**Computed density and mean nearest-neighbour distance for crystals that contain arsenic**

In a series of SIESTA calculations with WC, the density and mean nearest-neighbour distance were determined for 13 crystals that contain arsenic, and the table summarizes the outcome. The mean atomic mass listed for each crystal follows from its formula alone and does not come from the calculations.

| crystal | structure | density (g/cm³) | mean atomic mass (u) | mean nearest-neighbour distance (Å) |
|---|---|---|---|---|
| BaRh2As2 | I4/mmm | 7.812 | 99 | 2.65 |
| Cd2GePbAs4 | I-4 | 6.024 | 101 | 2.55 |
| GaInAsN | R3m | 5.882 | 68 | 2.15 |
| InAs | zinc blende | 5.484 | 95 | 2.65 |
| AlIn3As3N | P3m1 | 5.318 | 76 | 2.41 |
| Ga4Ag2As2SeS3 | C2 | 5.015 | 68 | 2.40 |
| CuAsS | Pnma | 4.890 | 57 | 2.28 |
| AlGa4InAs5P | Cm | 4.836 | 69 | 2.45 |
| AlIn6As3P4 | R3m | 4.826 | 76 | 2.54 |
| AlGaAsN | P3m1 | 4.707 | 46 | 2.10 |
| LaYBe3As4 | P-6m2 | 4.580 | 62 | 2.35 |
| MgCdSi2As4 | I-4 | 4.262 | 62 | 2.44 |
| Al3As2N | Imm2 | 3.756 | 41 | 2.11 |

The mean nearest-neighbour distance and the mean atomic mass broadly rise together: crystals whose mean nearest-neighbour distance is larger usually also have a higher mean atomic mass. An exception to the trend appears when LaYBe3As4 is compared with GaInAsN. The mean nearest-neighbour distance of LaYBe3As4, 2.35 Å, is larger than that of GaInAsN, 2.15 Å, and still its mean atomic mass is lower, 62 u against 68 u. Although the mean nearest-neighbour distance is almost identical for Cd2GePbAs4 (2.55 Å) and AlIn6As3P4 (2.54 Å), their mean atomic mass differs markedly, at 101 u against 76 u.

The calculations leave open whether each crystal can be made in practice, and some of them exist only on paper.